For 10 crystals of space group I4/m, density and density of states near the Fermi level were computed using PBEsol in GPAW, and the results are collected below.

```
crystal,density (g/cm³),DOS within 0.2 eV of the Fermi level (states/eV per atom)
Sr2HfRuO6,7.183,0.3
Sb4N5,6.963,0.3
Al4Ag,4.364,0.4
Sr2FePbO6,6.882,0.3
Li4RhH4,2.815,0.1
Sr2ZrRuO6,6.030,0.3
Ni4W,12.306,0.9
Ni4Mo,9.772,1.0
Sr2TiRuO6,5.893,0.3
Li4SnH4,2.646,0.2
```

Of all entries, Ni4Mo has the highest density of states near the Fermi level (1.0 states/eV per atom) and Li4RhH4 the lowest (0.1 states/eV per atom). In general, density and density of states near the Fermi level go up together here, with a few departures. Sr2HfRuO6 and Al4Ag go against this: Sr2HfRuO6 has the higher density (7.183 g/cm³ against 4.364 g/cm³), yet its density of states near the Fermi level is lower, 0.3 states/eV per atom against 0.4 states/eV per atom.